Volume per atom and band gap of crystals of 5 elements

This table holds calculated volume per atom and band gap for 7 crystals of 5 elements. The method was PBE, run in CP2K.

| crystal | structure | volume per atom (Å³) | band gap (eV) |
|---|---|---|---|
| Cd4Hg4TeSe4S3 | Imm2 | 29.825 | 0.000 |
| Al4Tl4SbAs3P4 | P3m1 | 26.749 | 0.000 |
| Zr4In2FeCo2Ni | Amm2 | 17.175 | 0.000 |
| Ti2WMoSe2S2 | P3m1 | 15.760 | 0.000 |
| BaSrTiSnO6 | F-43m | 13.661 | 2.538 |
| MgHfTiPbO6 | R3m | 13.267 | 2.511 |
| KLaMgWO6 | F-43m | 12.671 | 2.780 |

Crystals with a larger volume per atom tend to have a smaller band gap. The rule is not strict. BaSrTiSnO6 and MgHfTiPbO6 break the pattern. With 13.661 Å³ against 13.267 Å³, BaSrTiSnO6 has the larger volume per atom. Its band gap of 2.538 eV is larger than the 2.511 eV of MgHfTiPbO6. Take the averages. The 3 crystals that contain oxygen come to 13.200 Å³ in volume per atom, and the rest to 22.377 Å³. Of all the crystals here, Cd4Hg4TeSe4S3 has the largest volume per atom: 29.825 Å³. At the other end sits KLaMgWO6, with 12.671 Å³.